## Computed band gaps for a set of crystals that contain oxygen

The following table holds the band gaps of 14 crystals that contain oxygen. The values come from calculations in GPAW 26.7.0 with PBE. The column of mean atomic mass is derived from the formula alone.

| crystal | structure | band gap (eV) | mean atomic mass (u) |
|---|---|---|---|
| Al2O3 | Pbcn | 5.3 | 20.39 |
| HfGeO4 | F-43m | 4.4 | 52.52 |
| Li4TaNb3O12 | R3 | 3.3 | 33.97 |
| TiZnO3 | R3c | 2.9 | 32.25 |
| SrHfAl2O6 | P4/mmm | 2.1 | 41.61 |
| ScAl2InO6 | P2_1/c | 2.0 | 30.97 |
| TiO2 | P4_2nm | 1.9 | 26.62 |
| MoTe3O12 | R-3 | 1.6 | 41.92 |
| TeO3 | R-3c | 1.0 | 43.90 |
| ZrMoO5 | Pm | 0.8 | 38.17 |
| ZnSnO2 | R3m | 0.4 | 54.02 |
| La2ScFeO6 | P4/mmm | 0.0 | 47.46 |
| Rb2Sn2O5 | P4/mmm | 0.0 | 54.26 |
| TiAlBi2O6 | P4/mmm | 0.0 | 58.88 |

In most cases, a higher mean atomic mass goes with a smaller band gap. Compared with TiO2, HfGeO4 has a higher mean atomic mass (52.52 u against 26.62 u) but a band gap that is larger (4.4 eV against 1.9 eV). This pair runs against the tendency.